Here are 9 crystals that contain silicon with their volume per atom and density. These values come from PW91 calculations run in GPAW 26.7.0. The mean atomic mass column needs no calculation at all, since the formula fixes it.

| crystal | volume per atom (Å³) | density (g/cm³) | mean atomic mass (u) |
|---|---|---|---|
| SiGe4Sn3 (P-43m) | 27.638 | 5.1 | 84.3 |
| Si3As4 (P6_3/m) | 25.513 | 3.6 | 54.8 |
| Si2Sn (P3m1) | 25.204 | 3.8 | 58.3 |
| Hf2TiNbSi8 (Pmm2) | 15.662 | 6.4 | 60.2 |
| Ti4AlSi4Ge3 (C2) | 15.268 | 5.0 | 45.7 |
| VCoSi (half-Heusler) | 13.316 | 5.7 | 46.0 |
| Ni2SiGe (Pmm2) | 12.616 | 7.2 | 54.5 |
| Co3IrSi3Ge (R3) | 12.064 | 9.0 | 65.7 |
| CoSi (P2_13) | 10.968 | 6.6 | 43.5 |

- The volume per atom ranges from 10.968 Å³ for CoSi up to 27.638 Å³ for SiGe4Sn3.
- Looking down the columns, crystals with a higher density usually show a smaller volume per atom.
- Compare SiGe4Sn3 with Si2Sn. Although SiGe4Sn3 has the higher density, 5.1 g/cm³ against 3.8 g/cm³, its volume per atom of 27.638 Å³ is larger than that of Si2Sn, 25.204 Å³.
- SiGe4Sn3 is denser than Si2Sn despite having the larger volume per atom. With a mean atomic mass of 84.3 u against 58.3 u, the heavier atoms explain the difference.